Calculations with PBEsol in VASP 6.6.1 give the maximum shift of a host atom, outward shift of the neighbours and maximum gap near the Fermi level of 10 point defects in crystals that contain boron. The table collects the results.

```json
[
  {"crystal": "InBO3", "crystal structure": "R-3c", "defect": "B vacancy, cell of 39 atoms", "max. shift of a host atom (Å)": 0.0, "mean outward shift of neighbours (Å)": -0.049, "max. gap near the Fermi level (eV)": 1.66},
  {"crystal": "BN", "crystal structure": "wurtzite", "defect": "N vacancy, +1.5% biaxial strain in the (0001) plane, cell of 35 atoms", "max. shift of a host atom (Å)": 0.1, "mean outward shift of neighbours (Å)": 0.055, "max. gap near the Fermi level (eV)": 3.17},
  {"crystal": "MgTiB2O6", "crystal structure": "R-3", "defect": "Ti-on-Mg antisite, cell of 40 atoms", "max. shift of a host atom (Å)": 0.1, "mean outward shift of neighbours (Å)": -0.071, "max. gap near the Fermi level (eV)": 2.69},
  {"crystal": "LiBO2", "crystal structure": "P2_1/c", "defect": "O vacancy (4-fold site), cell of 31 atoms", "max. shift of a host atom (Å)": 0.1, "mean outward shift of neighbours (Å)": -0.121, "max. gap near the Fermi level (eV)": 2.89},
  {"crystal": "BP", "crystal structure": "zinc blende", "defect": "B-on-P antisite, cell of 54 atoms", "max. shift of a host atom (Å)": 0.1, "mean outward shift of neighbours (Å)": -0.134, "max. gap near the Fermi level (eV)": 0.93},
  {"crystal": "AlBN2", "crystal structure": "P3m1", "defect": "N vacancy (next to 1 B), −1% biaxial strain in the (0001) plane, cell of 35 atoms", "max. shift of a host atom (Å)": 0.2, "mean outward shift of neighbours (Å)": 0.165, "max. gap near the Fermi level (eV)": 2.60},
  {"crystal": "Ga3B2As5", "crystal structure": "R3m", "defect": "B-on-As antisite (site 4 of 5), cell of 30 atoms", "max. shift of a host atom (Å)": 0.3, "mean outward shift of neighbours (Å)": -0.298, "max. gap near the Fermi level (eV)": 0.30},
  {"crystal": "FeBO3", "crystal structure": "R-3c", "defect": "B-on-Fe antisite, cell of 40 atoms", "max. shift of a host atom (Å)": 0.3, "mean outward shift of neighbours (Å)": -0.072, "max. gap near the Fermi level (eV)": 0.65},
  {"crystal": "B3Sb2P", "crystal structure": "P3m1", "defect": "P-on-B antisite (next to 3 P and 1 Sb), +1% biaxial strain in the (0001) plane, cell of 54 atoms", "max. shift of a host atom (Å)": 0.3, "mean outward shift of neighbours (Å)": 0.272, "max. gap near the Fermi level (eV)": 0.32},
  {"crystal": "BSb", "crystal structure": "–", "defect": "Sb vacancy, sheet, cell of 31 atoms", "max. shift of a host atom (Å)": 2.9, "mean outward shift of neighbours (Å)": -1.146, "max. gap near the Fermi level (eV)": 0.24}
]
```

An inverse trend is visible. Crystals with a larger maximum shift of a host atom mostly show a smaller maximum gap near the Fermi level. The N vacancy in BN is an exception. Its maximum shift of a host atom is larger than that of the B vacancy in InBO3 (0.1 Å against 0.0 Å). Yet its maximum gap near the Fermi level, 3.17 eV, is larger than that of the B vacancy in InBO3, 1.66 eV. The maximum gap near the Fermi level spans a range from 0.24 eV for the Sb vacancy in BSb to 3.17 eV for the N vacancy in BN.